**Calculated volume per atom, density and formation energy for crystals of space group Cm that contain selenium**

Below you will find 13 crystals of space group Cm that contain selenium. Their volume per atom, density and formation energy were calculated with SevenNet-l3i5, and SevenNet was the program used. Strictly speaking, the mean atomic mass is not a result of these calculations but a value that follows from the formula.

| crystal | volume per atom (Å³) | density (g/cm³) | formation energy (eV/atom) | mean atomic mass (u) |
|---|---|---|---|---|
| ZnHg5Te3Se3 | 32.61 | 7.16 | −0.231 | 140.7 |
| MgPb4Te2Se3 | 30.57 | 7.31 | −0.587 | 134.5 |
| Hg4TeSeS2 | 30.28 | 7.36 | −0.137 | 134.1 |
| Cd4TeSeS2 | 29.47 | 5.07 | −0.572 | 90.0 |
| Cd4Se3S | 29.00 | 5.14 | −0.626 | 89.8 |
| Cd3SeS2 | 27.45 | 4.84 | −0.633 | 80.1 |
| BaAg2GeSe3S | 27.02 | 5.34 | −0.740 | 86.8 |
| Sn4Se5S3 | 27.02 | 4.95 | −0.343 | 80.5 |
| BaAg2GeSeS3 | 25.35 | 4.92 | −0.768 | 75.1 |
| CuAgGeSe3 | 24.43 | 5.45 | −0.219 | 80.2 |
| Zn4TeSeS2 | 23.41 | 4.72 | −0.652 | 66.5 |
| Mg2SnSe2O2 | 22.37 | 3.79 | −1.365 | 51.0 |
| Zn2SeS | 21.98 | 4.57 | −0.750 | 60.4 |

Among these crystals, Hg4TeSeS2 has the highest formation energy (−0.137 eV/atom). The lowest value, −1.365 eV/atom, is found for Mg2SnSe2O2. One trend stands out: when the formation energy is higher, the density is in most cases higher too. Exceptions do occur, such as Sn4Se5S3 compared with BaAg2GeSe3S. With −0.343 eV/atom against −0.740 eV/atom, Sn4Se5S3 has the higher formation energy, but its density (4.95 g/cm³) is lower than that of BaAg2GeSe3S (5.34 g/cm³). A second exception appears when we compare CuAgGeSe3 with MgPb4Te2Se3. Of the two, CuAgGeSe3 has the higher formation energy (−0.219 eV/atom against −0.587 eV/atom), yet its density is lower than that of MgPb4Te2Se3 (5.45 g/cm³ against 7.31 g/cm³). Consider the series Zn4TeSeS2 −0.652 eV/atom, Cd4TeSeS2 −0.572 eV/atom, Hg4TeSeS2 −0.137 eV/atom. From one crystal to the next, a single element is replaced by the one below it in the same group, and each time the formation energy increases. Whether all of these crystals can be made is not something these calculations show. Some of them exist only on paper.